We consider here 18 point defects in crystals that contain silver, whose defect formation energy and density of states near the Fermi level were computed with PBE in VASP and are listed in the table that follows.

```json
[
  {"crystal": "Ag5Pb2O6", "crystal structure": "P-31m", "defect": "Ag vacancy (6-fold site), cell of 25 atoms", "defect formation energy (eV)": 0.47, "DOS within 0.4 eV of the Fermi level (states/eV per atom)": 0.095},
  {"crystal": "TaAgS3", "crystal structure": "Cmcm", "defect": "Ag-on-Ta antisite, cell of 30 atoms", "defect formation energy (eV)": 4.85, "DOS within 0.4 eV of the Fermi level (states/eV per atom)": 0.219},
  {"crystal": "CaAg4Bi2", "crystal structure": "R-3m", "defect": "Ca-on-Bi antisite, cell of 28 atoms", "defect formation energy (eV)": 0.20, "DOS within 0.4 eV of the Fermi level (states/eV per atom)": 0.225},
  {"crystal": "Ag3Sb", "crystal structure": "Pmmn", "defect": "Sb vacancy, cell of 31 atoms", "defect formation energy (eV)": 0.85, "DOS within 0.4 eV of the Fermi level (states/eV per atom)": 0.276},
  {"crystal": "Ag6SnSb", "crystal structure": "Pmm2", "defect": "Ag vacancy (site 4 of 4), cell of 31 atoms", "defect formation energy (eV)": 0.32, "DOS within 0.4 eV of the Fermi level (states/eV per atom)": 0.289},
  {"crystal": "Li2MgZnAg4", "crystal structure": "R-3m", "defect": "Li-on-Mg antisite, cell of 32 atoms", "defect formation energy (eV)": 0.06, "DOS within 0.4 eV of the Fermi level (states/eV per atom)": 0.306},
  {"crystal": "MgAg2", "crystal structure": "C2/m", "defect": "Ag vacancy (site 3 of 3), cell of 35 atoms", "defect formation energy (eV)": 0.81, "DOS within 0.4 eV of the Fermi level (states/eV per atom)": 0.321},
  {"crystal": "Ag3As", "crystal structure": "P6_3/mmc", "defect": "As interstitial, cell of 25 atoms", "defect formation energy (eV)": 1.28, "DOS within 0.4 eV of the Fermi level (states/eV per atom)": 0.323},
  {"crystal": "LiAg", "crystal structure": "P3m1", "defect": "Ag vacancy (site 1 of 2), cell of 35 atoms", "defect formation energy (eV)": 0.92, "DOS within 0.4 eV of the Fermi level (states/eV per atom)": 0.347},
  {"crystal": "Al3Ag", "crystal structure": "P-1", "defect": "Ag interstitial, cell of 33 atoms", "defect formation energy (eV)": 1.98, "DOS within 0.4 eV of the Fermi level (states/eV per atom)": 0.349},
  {"crystal": "Cu3AgPt", "crystal structure": "R3m", "defect": "Ag-on-Pt antisite, cell of 35 atoms", "defect formation energy (eV)": 0.62, "DOS within 0.4 eV of the Fermi level (states/eV per atom)": 0.352},
  {"crystal": "Al2CuAg", "crystal structure": "P2/m", "defect": "Cu vacancy, cell of 31 atoms", "defect formation energy (eV)": 0.66, "DOS within 0.4 eV of the Fermi level (states/eV per atom)": 0.354},
  {"crystal": "Ga2Ag", "crystal structure": "P4/mmm", "defect": "Ga vacancy, cell of 23 atoms", "defect formation energy (eV)": 0.56, "DOS within 0.4 eV of the Fermi level (states/eV per atom)": 0.359},
  {"crystal": "In2Ag", "crystal structure": "I4/mcm", "defect": "In vacancy, cell of 23 atoms", "defect formation energy (eV)": 0.62, "DOS within 0.4 eV of the Fermi level (states/eV per atom)": 0.425},
  {"crystal": "Ta2Al5Ag", "crystal structure": "P4/mmm", "defect": "Ta-on-Al antisite (next to 8 Al and 4 Ta), cell of 32 atoms", "defect formation energy (eV)": 0.24, "DOS within 0.4 eV of the Fermi level (states/eV per atom)": 0.507},
  {"crystal": "AgSn2", "crystal structure": "fluorite", "defect": "Ag vacancy, cell of 23 atoms", "defect formation energy (eV)": 0.29, "DOS within 0.4 eV of the Fermi level (states/eV per atom)": 0.521},
  {"crystal": "CuAg2Mo2", "crystal structure": "I4mm", "defect": "Ag-on-Cu antisite, cell of 25 atoms", "defect formation energy (eV)": 0.50, "DOS within 0.4 eV of the Fermi level (states/eV per atom)": 0.749},
  {"crystal": "AgSe", "crystal structure": "zinc blende", "defect": "Se-on-Ag antisite, cell of 32 atoms", "defect formation energy (eV)": 0.07, "DOS within 0.4 eV of the Fermi level (states/eV per atom)": 0.779}
]
```

The defect formation energy is highest for the Ag-on-Ta antisite in TaAgS3, with 4.85 eV, and lowest for the Li-on-Mg antisite in Li2MgZnAg4, with 0.06 eV. No evident connection between the defect formation energy and the density of states near the Fermi level emerges from these values.

Only neutral defects are considered here, and their energies assume that atoms are exchanged with the pure elements.